Computed change in volume per atom and distance to the site's neighbours for a set of point defects in crystals that contain selenium

Listed below are the change in volume per atom and distance to the site's neighbours of 11 point defects in crystals that contain selenium, each of them calculated at the PBEsol level with VASP.

| crystal | crystal structure | defect | change in volume (%) | mean distance to neighbours (Å) |
|---|---|---|---|---|
| PdPtTe2Se2 | P3m1 | 25% S | -1.819 | 2.505 |
| Cu3AsSe4 | I-42m | Hg-doped, cell of 32 atoms | 2.701 | 2.624 |
| CuSe2 | Pa-3 | 12.5% S | -1.911 | 2.389 |
| Cd5Te4Se | R3m | 8.33% Sb | -0.274 | 2.739 |
| Zn6TeSeS4 | P3m1 | 4.17% Al | 0.622 | 2.346 |
| NaCrSe2 | R-3m | 25% Pt | 1.160 | 2.556 |
| InAgSe2 | I-42d | 12.5% Zn | -0.026 | 2.490 |
| Cd4Te3Se | R3m | 25% V | -4.065 | 2.675 |
| Cd8SeS7 | Cmmm | 14.3% P | 0.012 | 2.688 |
| Cd2SeS | P3m1 | 16.7% Ag | -1.993 | 2.563 |
| Mg3Cd3Te5Se | P3m1 | Al-doped, cell of 36 atoms | 0.061 | 2.707 |

No clear relation between the change in volume per atom and the distance to the site's neighbours emerges from these results. Of all the crystals listed, Hg-doped Cu3AsSe4 shows the largest change in volume per atom (2.701 %), while the smallest change in volume per atom belongs to Cd4Te3Se with 25% V (-4.065 %).